The table lists the band gaps of 6 crystals that contain oxygen, calculated with PBE+D4+U in VASP. Before these calculations, all structures had been relaxed with PBE. No calculation enters the mean atomic mass, which the formula alone fixes.

```
crystal          mean atomic mass (u)  band gap (eV)
EuO (rock salt)                  84.0            0.0
BaEuO2 (P4/mmm)                  80.3            0.7
BaO (rock salt)                  76.7            2.0
CuSiO3 (Ibam)                    27.9            2.5
ZnSiO3 (Ibam)                    28.3            3.8
MgSiO3 (Ibam)                    20.1            4.3
```

Where the band gap is larger, the mean atomic mass is usually lower. ZnSiO3 and CuSiO3 run against this tendency: ZnSiO3 has the larger band gap (3.8 eV against 2.5 eV), yet its mean atomic mass is higher, 28.3 u against 27.9 u. Of all entries, MgSiO3 reaches the largest band gap (4.3 eV) and EuO the smallest (0.0 eV). The 3 crystals that contain silicon have a mean band gap of 3.5 eV, the others one of 0.9 eV.